For 12 films that contain cadmium, the electron affinity and surface energy were computed with Quantum ESPRESSO 7.5 using PBEsol. The values are collected in the table below.

| crystal | crystal structure | film | electron affinity (eV) | surface energy (J/m²) |
|---|---|---|---|---|
| MgCdSeS(11-20) | P3m1 | 6.3 Å | 3.740 | 0.45 |
| Mg4CdO5(010) | Immm | 6.5 Å | 2.824 | 0.82 |
| MgZnCd2S4(010) | Cm | 6.0 Å | 3.756 | 0.47 |
| Zn4CdSe4S(100) | Imm2 | 8.0 Å | 3.938 | 0.41 |
| Cd2PI(11-20) | P3m1 | 6.5 Å | 3.873 | 0.28 |
| CdS(110) | zinc blende | 12.4 Å | 4.537 | 0.43 |
| Mg2Cd3Te5(11-20) | R3m | 9.2 Å | 3.720 | 0.30 |
| Zn4CdS5(11-20) | R3m | 5.8 Å | 3.719 | 0.49 |
| Cd2TeSe(11-20) | R3m | 8.9 Å | 4.160 | 0.26 |
| RbYCdAs2(010) | Cmc2_1 | 15.0 Å | 3.111 | 0.93 |
| SrCd2As2(10-11) | P-3m1 | 10.2 Å | 3.323 | 0.44 |
| CdSe(11-20) | wurtzite | 6.5 Å | 4.073 | 0.33 |

Crystals with a higher surface energy tend to have a smaller electron affinity. The tendency is not without exceptions. Thus CdS(110) has a higher surface energy than Cd2PI(11-20) (0.43 J/m² against 0.28 J/m²), yet its electron affinity is larger: 4.537 eV compared with 3.873 eV. No crystal in the table exceeds CdS(110) in electron affinity (4.537 eV), and none falls below Mg4CdO5(010) (2.824 eV).